**Notes on band gap and ionisation energy in films that contain phosphorus**

Calculated band gap and ionisation energy for 7 films that contain phosphorus (revPBE, SIESTA 5.4.2). All crystal structures had first been relaxed with PBE.

\begin{tabular}{lrrrr}
\hline
crystal & crystal structure & film & band gap (eV) & ionisation energy (eV) \\
\hline
Al2Ga3P5(11-20) & R3m & 7.8 Å & 1.39 & 5.318 \\
Al3GaPN3(11-20) & P3m1 & 5.0 Å & 1.25 & 4.985 \\
B2PN(11-20) & R3m & 8.7 Å & 0.31 & 4.758 \\
Al4SbAsP2(11-20) & R3m & 8.1 Å & 0.95 & 4.928 \\
Al4GaAs2P3(100) & Imm2 & 5.9 Å & 0.41 & 5.264 \\
BaCaGa4P4(11-20) & P-3m1 & 7.9 Å & 0.19 & 2.880 \\
Ga3AsP2(010) & Imm2 & 17.8 Å & 1.06 & 4.958 \\
\hline
\end{tabular}

The ionisation energy broadly follows the band gap: a larger band gap usually comes with a higher ionisation energy. Ga3AsP2(010) goes against this: its band gap is larger than that of Al4GaAs2P3(100) (1.06 eV against 0.41 eV), yet its ionisation energy of 4.958 eV is lower than the 5.264 eV of Al4GaAs2P3(100).

Split by whether they contain aluminium: 4 crystals do, with a mean ionisation energy of 5.124 eV, and the rest average 4.199 eV. Al2Ga3P5(11-20) has the highest ionisation energy, at 5.318 eV. BaCaGa4P4(11-20) has the lowest, at 2.880 eV.